Here we look at 14 crystals that contain lead. Their formation energy, mean nearest-neighbour distance and density were calculated in MACE 0.3.16 with MACE-MPA-0, and the table below shows the results. Keep in mind that the mean atomic mass needs no calculation at all: the formula alone determines it.

| crystal | structure | formation energy (eV/atom) | mean nearest-neighbour distance (Å) | density (g/cm³) | mean atomic mass (u) |
|---|---|---|---|---|---|
| SiGePb2O8 | Cmm2 | -1.53 | 1.908 | 7.686 | 54 |
| EuTi2PbO6 | P4/mmm | -2.88 | 2.129 | 7.394 | 55 |
| Li6CoPb2 | P-62m | -0.01 | 2.791 | 4.973 | 57 |
| MnCu2PbS4 | I-42m | -0.36 | 2.323 | 5.130 | 65 |
| NaLaPb2O6 | Amm2 | -1.70 | 2.205 | 7.178 | 67 |
| ZrNbPb2O6 | Fm-3m | -2.31 | 2.225 | 8.045 | 69 |
| CaHf2PbO6 | I-42m | -3.12 | 2.184 | 8.517 | 70 |
| RuPbO3 | I4/mcm | -1.08 | 2.133 | 9.278 | 71 |
| LaNbPb2O6 | Fm-3m | -2.23 | 2.250 | 7.556 | 74 |
| SrCu2Pb3O6 | C2 | -1.27 | 2.177 | 8.356 | 78 |
| Ag2GePbS4 | Ama2 | -0.32 | 2.399 | 5.614 | 78 |
| Mg2PbTe2Se | Imm2 | -0.73 | 2.794 | 4.472 | 98 |
| Ge5Sn2Pb | P3m1 | 0.13 | 2.601 | 5.938 | 101 |
| Cs2SnPbBr6 | P4/mmm | -1.42 | 3.210 | 4.210 | 107 |

Crystals with a larger mean nearest-neighbour distance tend to have a lower density. Contrary to this tendency, ZrNbPb2O6 has a larger mean nearest-neighbour distance than EuTi2PbO6 (2.225 Å against 2.129 Å), while its density is higher (8.045 g/cm³ against 7.394 g/cm³). As for the mean nearest-neighbour distance, the two ends of the range are marked by Cs2SnPbBr6 with 3.210 Å and by SiGePb2O8 with 1.908 Å.